# Table of shear modulus, bulk modulus and mean nearest-neighbour distance for crystals that contain lithium

Calculations with rigid-ion Morse in LAMMPS supplied the shear modulus, bulk modulus and mean nearest-neighbour distance shown below for 8 crystals that contain lithium. The mean atomic mass requires no calculation beyond the formula itself.

```json
[
  {"crystal": "Li4SiGeO6", "structure": "Cm", "mean atomic mass (u)": 19, "shear modulus (GPa)": 34.69, "bulk modulus (GPa)": 71.3, "mean nearest-neighbour distance (Å)": 1.742},
  {"crystal": "Li2SiO3", "structure": "Cmc2_1", "mean atomic mass (u)": 15, "shear modulus (GPa)": 40.41, "bulk modulus (GPa)": 85.8, "mean nearest-neighbour distance (Å)": 1.706},
  {"crystal": "Li4SnO4", "structure": "Cmcm", "mean atomic mass (u)": 23, "shear modulus (GPa)": 36.70, "bulk modulus (GPa)": 96.2, "mean nearest-neighbour distance (Å)": 1.956},
  {"crystal": "Li2TiCoO4", "structure": "P1", "mean atomic mass (u)": 23, "shear modulus (GPa)": 55.53, "bulk modulus (GPa)": 129.7, "mean nearest-neighbour distance (Å)": 1.978},
  {"crystal": "Li2CoGeO4", "structure": "P2/m", "mean atomic mass (u)": 26, "shear modulus (GPa)": 68.96, "bulk modulus (GPa)": 134.4, "mean nearest-neighbour distance (Å)": 1.964},
  {"crystal": "Li2ZnGeO4", "structure": "C2/m", "mean atomic mass (u)": 27, "shear modulus (GPa)": 68.22, "bulk modulus (GPa)": 145.5, "mean nearest-neighbour distance (Å)": 1.950},
  {"crystal": "Li2ZrSiO5", "structure": "P4/nmm", "mean atomic mass (u)": 24, "shear modulus (GPa)": 95.37, "bulk modulus (GPa)": 175.8, "mean nearest-neighbour distance (Å)": 1.825},
  {"crystal": "LiAl5O8", "structure": "Pmna", "mean atomic mass (u)": 19, "shear modulus (GPa)": 112.56, "bulk modulus (GPa)": 241.9, "mean nearest-neighbour distance (Å)": 1.789}
]
```

There is a general tendency for the shear modulus to be higher in crystals with a higher bulk modulus. The tendency does not hold for Li4SnO4 and Li2SiO3. With a bulk modulus of 96.2 GPa, Li4SnO4 exceeds Li2SiO3 (85.8 GPa), while its shear modulus of 36.70 GPa is lower than the 40.41 GPa of Li2SiO3. The shear modulus ranges from 34.69 GPa for Li4SiGeO6 to 112.56 GPa for LiAl5O8.

Whether every one of these crystals can actually be made is not shown by such calculations. Some are known only on paper.